Table of films with (010) faces with surface energy, work function and mean nearest-neighbour distance

The following table holds calculated surface energy, work function and mean nearest-neighbour distance for 15 films with (010) faces. The unnamed code was used with LDA for all of them.

| crystal | crystal structure | film | surface energy (J/m²) | work function (eV) | mean nearest-neighbour distance (Å) |
|---|---|---|---|---|---|
| Ta2AsP(010) | Imm2 | 5.0 Å | 3.055 | 4.8 | 2.4867 |
| NiPtSi2(010) | Pmc2_1 | 11.5 Å | 2.455 | 5.0 | 2.2914 |
| Si4Ge3C(010) | Cm | 7.3 Å | 1.085 | 4.9 | 2.1101 |
| FeCoNi(010) | Imm2 | 3.5 Å | 3.071 | 5.1 | 2.3509 |
| TiNbO4(010) | Cmmm | 13.4 Å | 0.775 | 4.6 | 1.9245 |
| TiVO4(010) | Cmmm | 9.7 Å | 0.756 | 5.4 | 1.8578 |
| Ti6C5N(010) | C2/m | 13.5 Å | 4.273 | 4.3 | 2.0777 |
| CsK4(010) | C2/m | 11.0 Å | 0.117 | 2.4 | 4.3758 |
| NiAuSn8(010) | C222 | 11.4 Å | 0.499 | 4.3 | 2.6574 |
| Ti2CoCu(010) | P2_1/m | 6.0 Å | 1.991 | 3.7 | 2.2819 |
| NbWCN(010) | Cm | 5.8 Å | 3.729 | 4.5 | 2.0666 |
| Ir5Ru(010) | C2/m | 8.1 Å | 3.570 | 5.3 | 2.5814 |
| WSiGe(010) | Cmmm | 11.9 Å | 2.165 | 4.6 | 2.5639 |
| Al2CoCu(010) | Cmmm | 5.6 Å | 2.228 | 4.7 | 2.3618 |
| AlCu(010) | C2/m | 6.0 Å | 1.536 | 4.9 | 2.4446 |

The surface energy does not tell us much about the work function here.